Films with (11-20) faces: calculated minimum direct gap and ionisation energy

Listed below are 14 films with (11-20) faces together with their minimum direct gap and ionisation energy, as calculated with revPBE+D3(BJ) in CP2K 2026.2. The geometries used here come from an earlier relaxation with PBE.

| crystal | crystal structure | film | minimum direct gap (eV) | ionisation energy (eV) |
|---|---|---|---|---|
| GaIn4Sb3As2(11-20) | R3m | 4.5 Å | 1.5 | 4.936 |
| GaInAsN(11-20) | P3m1 | 3.7 Å | 1.4 | 5.039 |
| Si2GeC(11-20) | R3m | 3.6 Å | 1.1 | 5.110 |
| CsRbI2(11-20) | – | 11 Å, Rb at the surface | 3.6 | 5.114 |
| AlB3N4(11-20) | P3m1 | 4.1 Å | 1.8 | 5.136 |
| Cs2RbKI4(11-20) | – | 11 Å, K at the surface | 3.6 | 5.181 |
| Cs2RbTlI4(11-20) | – | 11 Å, Tl at the surface | 3.6 | 5.242 |
| Cs2RbNaI4(11-20) | – | 11 Å, Na at the surface | 3.6 | 5.299 |
| InBP2(11-20) | R3m | 3.7 Å | 1.2 | 5.323 |
| Al2GaIn2P5(11-20) | R3m | 6.0 Å | 0.7 | 5.558 |
| ZnCdSe2(11-20) | R3m | 8.4 Å | 1.7 | 5.622 |
| Al2AsP(11-20) | R3m | 4.0 Å | 2.3 | 5.786 |
| AlH3(11-20) | R-3c | 9.0 Å | 2.3 | 6.685 |
| AlGaO3(11-20) | R-3 | 9.9 Å | 2.2 | 6.948 |

For the 4 crystals that contain rubidium, the minimum direct gap averages 3.6 eV. The other crystals in the table average 1.6 eV. The ionisation energy does not follow the minimum direct gap in any recognisable way across this set.